The table lists the formation energy, elastic constant C13 and elastic constant C33 of 16 crystals that contain copper, all calculated with LDA in CP2K 2026.2.

```
crystal     structure  formation energy (eV/atom)  C13 (GPa)  C33 (GPa)
CuI2           P4/mmm                       -0.17       1.82         12
GaCuO2           P4mm                       -0.92      10.63         52
CuPbO2           P4mm                       -0.90      33.14         36
In2CuBiSe2      I-4m2                       -0.20      46.73         65
Al2CuAgTe4      I-42m                       -0.31      47.69         78
GaCuS2       P6_3/mmc                       -0.47      51.81        316
In2CuAsSe2      I-4m2                       -0.34      53.97         84
InCuSe2         I-42d                       -0.42      58.75         88
Al3CoCu          P3m1                       -0.44      66.43        303
CuInS2          P-4m2                       -0.63      70.31        106
CuInS2          I-42d                       -0.63      71.19        105
Ga2CuPS2        I-4m2                       -0.62      72.84        131
ZnCuAgGeS4        I-4                       -0.53      73.28        113
Cu2AgSn         P-6m2                        0.21      81.89        165
NiCu2Hg        P4/mmm                        0.06     145.62        225
CuO          wurtzite                       -0.60     157.05        306
```

The highest elastic constant C13 belongs to CuO (157.05 GPa), the lowest elastic constant C13 to CuI2 (1.82 GPa). Crystals with a higher elastic constant C13 mostly have a higher elastic constant C33 as well. Compare ZnCuAgGeS4 with GaCuS2: a higher elastic constant C13 for ZnCuAgGeS4 (73.28 GPa against 51.81 GPa) comes with a lower elastic constant C33 (113 GPa against 316 GPa).

Some of the crystals listed exist only on paper. The calculations do not tell which of them can be made.